Results for crystals that contain aluminium: formation energy and density of states near the Fermi level

Listed below are 11 crystals that contain aluminium together with their formation energy and density of states near the Fermi level, as calculated with LDA using GPAW. Unlike the other columns, the mean atomic mass is obtained from the formula rather than from the calculations.

```
crystal              formation energy (eV/atom)  DOS within 0.2 eV of the Fermi level (states/eV per atom)  mean atomic mass (u)
AlCuPt2 (P4/mmm)                         -0.710                                                       0.18                   120
ZnAl4Pt (I422)                           -0.391                                                       0.35                    61
Al5Ir (Pmmm)                             -0.300                                                       0.37                    55
Al5Ru (Pmmm)                             -0.237                                                       0.39                    39
Al2Co (Cmmm)                             -0.375                                                       0.41                    38
Al3Ni2Ru (P-3m1)                         -0.668                                                       0.50                    50
TaNbCr2Al2C2 (P3m1)                      -0.358                                                       0.53                    57
Al3Ni2Rh (P-3m1)                         -0.786                                                       0.53                    50
Al3Mo4 (P6/mmm)                          -0.133                                                       0.54                    66
TiAlAu2 (Heusler)                        -0.519                                                       0.58                   117
LaAl2 (cubic Laves)                      -0.506                                                       0.64                    64
```

Among these crystals, Al3Mo4 has the highest formation energy, at -0.133 eV/atom, and Al3Ni2Rh the lowest, at -0.786 eV/atom. Within this set, the formation energy does not follow the mean atomic mass in any clear way.